For 11 bismuth-doped crystals, the maximum atomic spin moment and maximum gap near the Fermi level were computed with mBJ using VASP 6.6.1, and the results are given in the table. The crystal structures were relaxed beforehand with r2SCAN.

```
crystal   crystal structure                      defect  max. spin moment of an atom (μB)  max. gap near the Fermi level (eV)
SiSn6O8               F-43m  Bi-doped, cell of 30 atoms                             0.478                               0.412
SnC             zinc blende  Bi-doped, cell of 32 atoms                             0.130                               0.757
Si3Ge3N8                 R3  Bi-doped, cell of 28 atoms                             0.265                               1.371
Zr3SiO8                Cmmm  Bi-doped, cell of 24 atoms                             0.142                               1.857
ZnAlGaS4                I-4  Bi-doped, cell of 35 atoms                             0.480                               2.054
BeS             zinc blende  Bi-doped, cell of 54 atoms                             0.507                               2.103
BeSe            zinc blende  Bi-doped, cell of 54 atoms                             0.459                               2.196
Si5GeN8                 I-4  Bi-doped, cell of 56 atoms                             0.172                               2.296
Sr3GeO5               P-43m  Bi-doped, cell of 36 atoms                             0.213                               2.534
Si3GeO8                Cmmm  Bi-doped, cell of 24 atoms                             0.213                               3.453
Rb2PbCl6              Fm-3m  Bi-doped, cell of 36 atoms                             0.139                               3.515
```

The largest maximum gap near the Fermi level belongs to Bi-doped Rb2PbCl6 (3.515 eV), the smallest to Bi-doped SiSn6O8 (0.412 eV). No clear relation between the maximum atomic spin moment and the maximum gap near the Fermi level is apparent in this table. A similar maximum atomic spin moment, 0.478 μB for Bi-doped SiSn6O8 and 0.480 μB for Bi-doped ZnAlGaS4, does not imply a similar maximum gap near the Fermi level here, since the values are 0.412 eV and 2.054 eV.